### Carbon interstitials compared by defect formation energy, maximum shift of a host atom and density of states near the Fermi level

Using Quantum ESPRESSO 7.5 at the PBE level, we have calculated the defect formation energy, maximum shift of a host atom and density of states near the Fermi level of 12 carbon interstitials, and the table below sets them side by side.

| crystal | crystal structure | defect | defect formation energy (eV) | max. shift of a host atom (Å) | DOS within 0.4 eV of the Fermi level (states/eV per atom) |
|---|---|---|---|---|---|
| Mo2N | P6_3/mmc | C interstitial, cell of 25 atoms | −0.5 | 0.056 | 0.527 |
| MnNi3 | Cu3Au type | C interstitial, cell of 33 atoms | 0.3 | 0.074 | 0.875 |
| Ru | fcc | C interstitial, cell of 28 atoms | 0.3 | 0.101 | 1.014 |
| Co3W | Cu3Au type | C interstitial, cell of 33 atoms | 0.7 | 0.066 | 0.795 |
| YB2 | P6/mmm | C interstitial, −1% biaxial strain in the (0001) plane, cell of 37 atoms | 1.0 | 0.464 | 0.312 |
| ZrHfMo4 | F-43m | C interstitial, cell of 25 atoms | 1.1 | 0.525 | 0.662 |
| CaAl2 | cubic Laves | C interstitial, cell of 25 atoms | 1.6 | 0.349 | 0.430 |
| Ta3B2 | P4/mbm | C interstitial, cell of 31 atoms | 1.8 | 0.291 | 0.263 |
| LaSe | rock salt | C interstitial, cell of 33 atoms | 1.9 | 0.354 | 0.502 |
| RuO2 | P4_2/mnm | C interstitial, cell of 25 atoms | 3.2 | 0.422 | 0.527 |
| W3Si5Ge | Cm | C interstitial, cell of 28 atoms | 4.0 | 0.227 | 0.242 |
| TiN | rock salt | C interstitial, cell of 33 atoms | 5.5 | 1.266 | 0.385 |

On the whole, crystals with a higher density of states near the Fermi level tend to have a lower defect formation energy, although the trend is not without exceptions. The tendency does not hold for the C interstitial in RuO2 and the C interstitial in YB2. With a higher density of states near the Fermi level (0.527 states/eV per atom against 0.312 states/eV per atom), the C interstitial in RuO2 still has a higher defect formation energy (3.2 eV against 1.0 eV).